Computed maximum zone-centre phonon frequency without LO shift, Poisson's ratio and minimum optical phonon frequency of crystals that contain ruthenium

Listed: 6 crystals that contain ruthenium, with their maximum zone-centre phonon frequency without LO shift, Poisson's ratio and minimum optical phonon frequency from r2SCAN calculations in the unnamed code.

| crystal | structure | max. phonon at Γ, no LO shift (cm⁻¹) | Poisson's ratio | min. optical phonon at Γ (cm⁻¹) |
|---|---|---|---|---|
| PdRuGe | half-Heusler | 251.5 | 0.3698 | 199.3 |
| Al2RhRu | P4/mmm | 353.2 | 0.2598 | 159.0 |
| RuAs2 | Pnnm | 302.6 | 0.2054 | 134.4 |
| TaAgPtRu | F-43m | 201.5 | 0.4074 | 130.5 |
| CuAgRu | P3m1 | 227.5 | 0.3584 | 76.3 |
| RuWGe2 | Heusler | 205.8 | 0.4275 | 37.9 |

Range of the Poisson's ratio: from 0.2054 for RuAs2 to 0.4275 for RuWGe2. The maximum zone-centre phonon frequency without LO shift tends to be lower where the Poisson's ratio is higher. An exception: the Poisson's ratio of PdRuGe is higher than that of CuAgRu (0.3698 against 0.3584), but its maximum zone-centre phonon frequency without LO shift is higher (251.5 cm⁻¹ against 227.5 cm⁻¹).